### Computed mean nearest-neighbour distance and in-plane Young's modulus for a set of sheets that contain tin

The table below lists the mean nearest-neighbour distance and in-plane Young's modulus of 6 sheets that contain tin, all calculated with LDA in the unnamed plane-wave code.

```
crystal  mean nearest-neighbour distance (Å)  in-plane Young's modulus (N/m)
ZrSnS4                                2.5300                           59.64
SnS2                                  2.5525                           72.79
Sn4SeS7                               2.5640                           71.30
Sn2Se3S                               2.6349                           65.16
ZrSnSe4                               2.6634                           48.12
ZrSnTe4                               2.8698                           28.85
```

ZrSnTe4 has the lowest in-plane Young's modulus in the set, 28.85 N/m, while that of SnS2 is the highest, at 72.79 N/m. As a rule, though not without exceptions, the in-plane Young's modulus is lower where the mean nearest-neighbour distance is larger. Sn4SeS7 and ZrSnS4 do not fit the pattern. The mean nearest-neighbour distance of Sn4SeS7, 2.5640 Å, is larger than that of ZrSnS4, 2.5300 Å, but its in-plane Young's modulus is higher: 71.30 N/m versus 59.64 N/m. Averaged over the 3 crystals that contain zirconium, the in-plane Young's modulus comes to 45.54 N/m. For the others it is 69.75 N/m.